# Crystals of space group P6_3/mmc that contain carbon: calculated density and volume per atom

The density and volume per atom of 12 crystals of space group P6_3/mmc that contain carbon are listed below. They were computed with MACE 0.3.16, using MACE-MPA-0.

```
crystal  density (g/cm³)  volume per atom (Å³)
Hf2PbC            13.385                17.871
Hf3C2             12.204                15.226
Nb2GaC             7.518                14.774
V2InC              7.050                13.468
Nb4AlC3            6.893                13.089
Nb2CS              6.867                13.898
LuAl3C3            5.725                12.097
Ti3GeC2            5.387                12.344
V2AlC              4.845                12.070
Ti2CS              4.616                12.573
CaCN2              2.214                15.023
LiBC               2.147                 7.672
```

The volume per atom ranges from 7.672 Å³ for LiBC to 17.871 Å³ for Hf2PbC. The density and the volume per atom tend to rise together. Where the density is higher, the volume per atom is mostly larger too. Nb4AlC3 and CaCN2 go against this tendency. The density of Nb4AlC3 is higher, 6.893 g/cm³ against 2.214 g/cm³. Yet its volume per atom is smaller, 13.089 Å³ against 15.023 Å³. The relation used here is simple. Density equals mean atomic mass over volume per atom. For u and Å³, a factor of 1.6605 converts the result to g/cm³.